**Point defects in crystals that contain antimony: defect formation energy and maximum shift of a host atom**

The table below lists the defect formation energy and maximum shift of a host atom of 12 point defects in crystals that contain antimony, all of which I calculated with PBEsol in VASP.

<table>
<tr><th>crystal</th><th>crystal structure</th><th>defect</th><th>defect formation energy (eV)</th><th>max. shift of a host atom (Å)</th></tr>
<tr><td>Na2LiSbO4</td><td>P-6m2</td><td>O vacancy (next to 1 Sb), −1% biaxial strain in the (0001) plane, cell of 31 atoms</td><td>1.258</td><td>0.17</td></tr>
<tr><td>Al3SbAs2</td><td>I-4m2</td><td>As-on-Sb antisite, cell of 30 atoms</td><td>-0.746</td><td>0.15</td></tr>
<tr><td>GaAlSb2</td><td>Cm</td><td>Ga vacancy, −1% biaxial strain in the (11-20) plane, cell of 31 atoms</td><td>2.023</td><td>0.41</td></tr>
<tr><td>AgSbS2</td><td>C2/c</td><td>Sb vacancy, cell of 31 atoms</td><td>1.907</td><td>0.98</td></tr>
<tr><td>Mg14SiSb</td><td>P-6m2</td><td>N interstitial, cell of 33 atoms</td><td>-1.661</td><td>0.14</td></tr>
<tr><td>BiSbTeSe2</td><td>–</td><td>Sb vacancy, sheet, cell of 19 atoms</td><td>2.513</td><td>0.30</td></tr>
<tr><td>ZnSb2O4</td><td>P4_2/mbc</td><td>O vacancy (next to 1 Sb and 2 Zn), cell of 27 atoms</td><td>3.773</td><td>0.33</td></tr>
<tr><td>Ga6SbAs3P2</td><td>P3m1</td><td>As-on-P antisite (site 1 of 2), cell of 36 atoms</td><td>0.091</td><td>0.07</td></tr>
<tr><td>AlGa3Sb4</td><td>Amm2</td><td>Sb vacancy (next to 2 Al and 2 Ga), cell of 31 atoms</td><td>2.978</td><td>0.73</td></tr>
<tr><td>CaCd2Sb2</td><td>P-3m1</td><td>H interstitial, cell of 31 atoms</td><td>1.209</td><td>0.42</td></tr>
<tr><td>Al3In2Sb3As2</td><td>Cm</td><td>As-on-In antisite (next to 4 Sb), cell of 30 atoms</td><td>1.087</td><td>0.14</td></tr>
<tr><td>Mg6CuSb</td><td>Amm2</td><td>Cu vacancy, cell of 31 atoms</td><td>0.291</td><td>0.12</td></tr>
</table>

The highest defect formation energy in the table belongs to the O vacancy in ZnSb2O4 (3.773 eV), the lowest to the N interstitial in Mg14SiSb (-1.661 eV). On the whole, the defect formation energy is higher where the maximum shift of a host atom is larger. The defect formation energy of the Sb vacancy in AgSbS2 is lower than that of the O vacancy in ZnSb2O4 (1.907 eV against 3.773 eV), even though the Sb vacancy in AgSbS2 has the larger maximum shift of a host atom (0.98 Å against 0.33 Å). Taking only the 3 crystals that contain arsenic, I get a mean defect formation energy of 0.144 eV. For the rest the mean is 1.588 eV.

The defects are neutral, and their energies are for atoms exchanged with the pure elements.